# Nitrogen-doped crystals that contain oxygen and their computed change in volume per atom and gap between filled and empty levels

For 13 nitrogen-doped crystals that contain oxygen I ran r2SCAN calculations in the unnamed plane-wave code. The table shows the resulting change in volume per atom and gap between filled and empty levels.

```
crystal	crystal structure	defect	change in volume (%)	gap between filled and empty levels (eV)
Ba3SnO	Pm-3m	N-doped, cell of 40 atoms	0.68	0.000
BaSrCa2Sb2O	I4mm	N-doped, cell of 35 atoms	0.32	0.000
WMoO6	P4mm	N-doped, cell of 32 atoms	0.30	0.000
Mg2CdO3	P-3m1	N-doped, cell of 24 atoms	0.77	0.000
Ca4P2O	I4/mmm	N-doped, cell of 35 atoms	0.68	0.000
GaInCu2O4	P-6m2	N-doped, cell of 48 atoms	0.12	0.000
KNbO3	Amm2	N-doped, cell of 40 atoms	0.62	0.857
SrTiO3	P4/mmm	N-doped, +1.5% biaxial strain in the (001) plane, cell of 30 atoms	0.69	0.898
Li2PdO2	Immm	N-doped, cell of 45 atoms	0.51	1.014
Sc2AlGaO6	Cm	N-doped, cell of 40 atoms	0.58	1.207
Sc2O3	C2/m	N-doped, cell of 30 atoms	0.65	1.260
RbCOF3	P2_1/c	N-doped, cell of 24 atoms	1.46	1.673
Ta2O5	Cmmm	N-doped, cell of 28 atoms	0.60	1.690
```

As far as I can tell, the gap between filled and empty levels doesn't follow the change in volume per atom here, in either direction. N-doped Ca4P2O and N-doped SrTiO3 have nearly the same change in volume per atom (0.68 % and 0.69 %), but their gap between filled and empty levels differs clearly: 0.000 eV against 0.898 eV.